### On the distance to the site's neighbours, change in volume per atom and density of states near the Fermi level of point defects in crystals that contain selenium

Calculations with rev-vdW-DF2 in VASP yield the distance to the site's neighbours, change in volume per atom and density of states near the Fermi level for 8 point defects in crystals that contain selenium. These values make up the table.

```
crystal    crystal structure                      defect  mean distance to neighbours (Å)  change in volume (%)  DOS within 0.4 eV of the Fermi level (states/eV per atom)
PtSeS                  P-3m1  Ga-doped, cell of 24 atoms                           2.5379                  -0.9                                                       0.22
NbW3Se6S2               P3m1  Te-doped, cell of 36 atoms                           2.7213                   1.1                                                       0.27
NbMoSe4                P-6m2  Cl-doped, cell of 24 atoms                           2.5678                   0.0                                                       0.30
Pt3TeSe4S                 Cm   I-doped, cell of 27 atoms                           2.7730                   3.0                                                       0.33
NbWSe4                 P-3m1                    16.7% Bi                           2.8628                   2.5                                                       0.36
TiPtSe2S2              P-3m1  Bi-doped, cell of 24 atoms                           2.9346                   2.7                                                       0.37
TiWSe4                 P-6m2  Nb-doped, cell of 24 atoms                           2.5962                   0.7                                                       0.46
PdSe2                   Pa-3                      25% Co                           2.4068                  -5.5                                                       0.62
```

The distance to the site's neighbours and the change in volume per atom mostly rise together in this table. NbWSe4 with 16.7% Bi and I-doped Pt3TeSe4S form an exception. The distance to the site's neighbours of NbWSe4 with 16.7% Bi (2.8628 Å) is larger than that of I-doped Pt3TeSe4S (2.7730 Å). Even so, the change in volume per atom of NbWSe4 with 16.7% Bi (2.5 %) is smaller than that of I-doped Pt3TeSe4S (3.0 %).